## Elastic constant C44 and density of states at the Fermi level for a set of crystals that contain sulfur

For 8 crystals that contain sulfur I calculated the elastic constant C44 and density of states at the Fermi level with PBE+D3(BJ), running the calculations in the unnamed plane-wave code. The table lists the results.

| crystal | structure | C44 (GPa) | DOS at the Fermi level (states/eV per atom) |
|---|---|---|---|
| TaMoSe2S2 | P-6m2 | 14 | 0.460 |
| NbMoSe2S2 | P3m1 | 10 | 0.498 |
| PtSeS | P3m1 | 49 | 0.141 |
| ReWSeS3 | P3m1 | 23 | 0.336 |
| ReTeS | R3m | 8 | 0.915 |
| ReSeS | P6_3mc | 20 | 0.760 |
| SnSeS | P-3m1 | 11 | 0.441 |
| InS | P6_3/mmc | 10 | 0.548 |

I find the highest elastic constant C44 for PtSeS (49 GPa) and the lowest elastic constant C44 for ReTeS (8 GPa). I see a tendency for crystals with a higher density of states at the Fermi level to have a lower elastic constant C44, with some exceptions. This does not hold for ReSeS and NbMoSe2S2: ReSeS has the higher density of states at the Fermi level of the two, 0.760 states/eV per atom against 0.498 states/eV per atom, and still the higher elastic constant C44, 20 GPa against 10 GPa.